The table below lists 6 sheets that contain tungsten with their in-plane Young's modulus and mean nearest-neighbour distance. All of these values come from MACE-MPA-0+D3(BJ) calculations run in MACE 0.3.16.

```
crystal  in-plane Young's modulus (N/m)  mean nearest-neighbour distance (Å)
WMoS4                             154.3                                2.407
WS2                               153.7                                2.411
WMoSe4                            123.9                                2.532
WSe2                              120.4                                2.543
WMoTe4                             71.0                                2.712
WTe2                              102.4                                2.727
```

In general, a higher in-plane Young's modulus comes with a smaller mean nearest-neighbour distance in this table, with some exceptions. WTe2 and WMoTe4 go against the trend. WTe2 has the higher in-plane Young's modulus of the two (102.4 N/m versus 71.0 N/m), but its mean nearest-neighbour distance of 2.727 Å is larger than the 2.712 Å we get for WMoTe4. The in-plane Young's modulus spans from 71.0 N/m for WMoTe4 up to 154.3 N/m for WMoS4.